I calculated the maximum atomic spin moment and gap between filled and empty levels of 16 nitrogen-doped crystals with HSE06@PBE in GPAW, and the table below lists the results. The structures are not relaxed at this level. I took them from a PBEsol relaxation done beforehand.

```
crystal	crystal structure	defect	max. spin moment of an atom (μB)	gap between filled and empty levels (eV)
MgZn2CdO4	Pm	N-doped, cell of 32 atoms	0.21	1.57
Zn2Al3InO8	Cm	N-doped, cell of 28 atoms	0.22	1.28
ZrSO	P2_13	N-doped, cell of 24 atoms	0.23	1.35
LiInO2	R-3m	N-doped, cell of 28 atoms	0.25	1.79
LiTaO3	Cmcm	N-doped, cell of 30 atoms	0.26	2.33
MgTa2O6	Pmn2_1	N-doped, cell of 36 atoms	0.26	2.05
ZrO2	P4_2/mnm	N-doped, cell of 24 atoms	0.26	2.26
Al3GaO6	R3	N-doped, cell of 40 atoms	0.27	2.72
ZrHfSi2O8	I-4	N-doped, cell of 24 atoms	0.27	2.75
HfSi3O8	C2	N-doped, cell of 24 atoms	0.27	2.53
SiO2	P3_221	N-doped, cell of 27 atoms	0.28	2.88
SiGeO4	Cmmm	N-doped, cell of 24 atoms	0.28	2.51
GeO2	P4_2/mnm	N-doped, −2% biaxial strain in the (001) plane, cell of 24 atoms	0.30	2.74
GeSn3O8	Pmmm	N-doped, cell of 24 atoms	0.30	2.42
Cs2O	Pnnm	N-doped, cell of 24 atoms	0.30	1.71
SnO2	rutile	N-doped, +2% biaxial strain in the (001) plane, cell of 24 atoms	0.31	2.66
```

The gap between filled and empty levels of N-doped SiO2, 2.88 eV, is the largest gap between filled and empty levels here, while that of N-doped Zn2Al3InO8, 1.28 eV, is the smallest gap between filled and empty levels. Crystals with a larger gap between filled and empty levels mostly have a larger maximum atomic spin moment as well, though not in every case. Compare N-doped Al3GaO6 and N-doped Cs2O. The gap between filled and empty levels of N-doped Al3GaO6 is larger (2.72 eV against 1.71 eV), and still its maximum atomic spin moment is smaller (0.27 μB against 0.30 μB). N-doped ZrHfSi2O8 and N-doped GeSn3O8 also go against the trend. N-doped ZrHfSi2O8 has the larger gap between filled and empty levels of the two (2.75 eV against 2.42 eV), but its maximum atomic spin moment is smaller than that of N-doped GeSn3O8 (0.27 μB against 0.30 μB).